None of the numbers in this table were measured. They are the band gap on the k-point mesh, net spin moment per atom and volume per atom of 9 crystals that contain oxygen, computed with PBE+U in VASP. Gaps under 0.1 eV are given as zero.

| crystal | gap on the k-point mesh (eV) | net moment per atom (μB) | volume per atom (Å³) |
|---|---|---|---|
| CoAgBiO4 (R-3) | 0.00 | 0.00 | 16.4 |
| Ba2CaV3O9 (C2/m) | 1.19 | 0.20 | 13.6 |
| V3Ag2PtO8 (Cmc2_1) | 0.00 | 0.36 | 12.0 |
| CaNi2B2O7 (R-3c) | 1.48 | 0.00 | 13.9 |
| Fe3CoP4O16 (Pm) | 1.25 | 0.04 | 11.9 |
| NaVCdO4 (Cmcm) | 3.07 | 0.00 | 14.1 |
| NiCu3O3 (R-3c) | 0.00 | 0.22 | 12.6 |
| Fe2Ag14O9 (P-3) | 0.11 | 0.00 | 15.1 |
| Y4V3SnO14 (R-3m) | 1.48 | 0.14 | 12.1 |

As a rule of thumb, the volume per atom runs against the net spin moment per atom here. A crystal whose net spin moment per atom is larger mostly has a volume per atom that is smaller. One exception is NiCu3O3. Its net spin moment per atom of 0.22 μB is larger than the 0.04 μB of Fe3CoP4O16, but its volume per atom, at 12.6 Å³, is larger than that of Fe3CoP4O16, at 11.9 Å³. If we separate the 4 crystals that contain vanadium from the rest, the mean net spin moment per atom comes to 0.17 μB for that group and 0.05 μB for the others.